The ionisation energy, electron affinity and minimum direct gap of 15 films that contain nitrogen were determined by LDA calculations in SIESTA 5.4.2 and are presented below. All calculations were performed on structures previously relaxed at the PBE level.

| crystal | crystal structure | film | ionisation energy (eV) | electron affinity (eV) | minimum direct gap (eV) |
|---|---|---|---|---|---|
| NbNO(001) | P2_1/c | 5.1 Å | 6.595 | 5.14 | 1.55 |
| Sc4AlN5(110) | I4/mmm | 8.9 Å | 3.679 | 3.35 | 0.33 |
| InAlN2(11-20) | P3m1 | 5.0 Å | 5.293 | 4.65 | 0.65 |
| Sc3InN4(110) | P4/mmm | 9.1 Å | 4.121 | 3.14 | 0.98 |
| Si2GeN4(010) | P2_1/m | 4.5 Å | 6.137 | 5.60 | 0.60 |
| YScN2(110) | P4/mmm | 4.7 Å | 2.947 | 2.66 | 0.28 |
| ZnSiN2(11-20) | R3m | 7.7 Å | 5.714 | 4.42 | 1.30 |
| ZnGeN2(11-20) | R3m | 6.4 Å | 5.904 | 5.17 | 0.76 |
| Al2InN3(11-20) | P3m1 | 6.5 Å | 5.571 | 4.31 | 1.26 |
| GaAlN2(11-20) | R3m | 7.9 Å | 5.844 | 4.02 | 1.83 |
| ScGaN2(11-20) | P3m1 | 6.7 Å | 4.581 | 2.56 | 2.02 |
| CaCN2(11-20) | R-3m | 5.6 Å | 4.196 | 1.47 | 3.03 |
| In4AsP2N(11-20) | R3m | 4.1 Å | 5.412 | 3.84 | 1.57 |
| Nb3N5(001) | Cmcm | 10.3 Å | 4.939 | 4.15 | 0.89 |
| ScAlN2(11-20) | P3m1 | 10.0 Å | 4.402 | 2.07 | 2.37 |

Crystals with a larger electron affinity tend to have a higher ionisation energy. One departure from the trend concerns InAlN2(11-20) and GaAlN2(11-20): the electron affinity of InAlN2(11-20) is larger (4.65 eV versus 4.02 eV), yet its ionisation energy (5.293 eV) is lower than that of GaAlN2(11-20) (5.844 eV).

Among the crystals considered, NbNO(001) has the highest ionisation energy (6.595 eV), while YScN2(110) has the lowest (2.947 eV). Crystals that contain scandium, 5 in number, show a mean ionisation energy of 3.946 eV, whereas the others show a mean of 5.561 eV.